# Table of crystals of space group P3_121 with shear modulus, elastic constant C13 and mean nearest-neighbour distance

What follows is a table of 6 crystals of space group P3_121. The shear modulus, elastic constant C13 and mean nearest-neighbour distance in it were calculated at the r2SCAN level with VASP 6.6.1.

```
crystal  shear modulus (GPa)  C13 (GPa)  mean nearest-neighbour distance (Å)
GeO2                    26.1         29                                 1.76
Te                      11.4         17                                 2.83
GeS2                    16.4         14                                 2.23
HgSe                    10.7         11                                 2.52
HgTe                     9.8          9                                 2.72
S                        6.5          5                                 2.06
```

The shear modulus ranges from 6.5 GPa for S up to 26.1 GPa for GeO2. As a rough rule, crystals with a higher shear modulus here also tend to have a higher elastic constant C13, though not in every case. Compare GeS2 with Te. Although GeS2 has the higher shear modulus, 16.4 GPa against 11.4 GPa, its elastic constant C13 of 14 GPa is lower than that of Te, 17 GPa.